# Crystals of space group Amm2 and their calculated formation energy and band gap

This table gives the formation energy and band gap of 13 crystals of space group Amm2, as obtained from PBE calculations carried out in the unnamed plane-wave code.

```
crystal	formation energy (eV/atom)	band gap (eV)
MgBe3O4	-2.5836	5.27
Ta2NbPO10	-2.4820	3.24
ScTaPb2O6	-2.3434	2.88
Zr2HfTiO8	-3.2431	2.76
Ga3Au	-0.0587	0.00
SiGe4SnPb2	0.1948	0.00
Na12In2CuAgO8	-1.0485	0.00
IrWO5	-1.3798	0.00
HfTiFe2H2	-0.1965	0.00
TiVSi4	-0.4216	0.00
Sr4Al2PN	-0.3805	0.00
Sr4Ga2PN	-0.4937	0.00
Sr4In2PN	-0.5671	0.00
```

Looking down the table, one sees that the formation energy mostly runs opposite to the band gap: crystals with a larger band gap usually have a lower formation energy. The trend does not hold for Ta2NbPO10 and Zr2HfTiO8. Although Ta2NbPO10 has the larger band gap of the two (3.24 eV against 2.76 eV), its formation energy is higher than that of Zr2HfTiO8 (-2.4820 eV/atom against -3.2431 eV/atom). At the two ends of the range in formation energy are SiGe4SnPb2, with 0.1948 eV/atom, and Zr2HfTiO8, with -3.2431 eV/atom. The formation energy decreases at each step of the series Sr4Al2PN -0.3805 eV/atom, Sr4Ga2PN -0.4937 eV/atom, Sr4In2PN -0.5671 eV/atom, in which one element moves down its group while the rest stays the same.